**Table of formation energy and minimum optical phonon frequency for crystals that contain aluminium**

Table 1 lists the formation energy and minimum optical phonon frequency of 7 crystals that contain aluminium. I calculated all values with PBEsol in the unnamed code.

| crystal | structure | formation energy (eV/atom) | min. optical phonon at Γ (cm⁻¹) |
|---|---|---|---|
| Sc4AlN5 | C2/m | -1.862 | 205.22 |
| MnAlNiRh | Pmmm | -0.465 | 163.39 |
| AlGa2In3P6 | C2 | -0.318 | 75.10 |
| AlGa2In3As6 | C2 | -0.259 | 57.53 |
| AlRe2B2 | Cmmm | -0.241 | 90.94 |
| AlIn2SbP2 | Imm2 | -0.186 | 48.85 |
| TaAlW | P-6m2 | 0.218 | -176.68 |

The calculated formation energy is lowest for Sc4AlN5, with -1.862 eV/atom, and highest for TaAlW, with 0.218 eV/atom. As a rule, though not without exception, a crystal with a higher formation energy has a lower minimum optical phonon frequency here. This does not hold for AlRe2B2 and AlGa2In3P6. Although AlRe2B2 has the higher formation energy (-0.241 eV/atom against -0.318 eV/atom), its minimum optical phonon frequency (90.94 cm⁻¹) is higher than that of AlGa2In3P6 (75.10 cm⁻¹).

I follow the usual convention of reporting imaginary phonon frequencies as negative values. A structure with such a frequency is not stable in this form.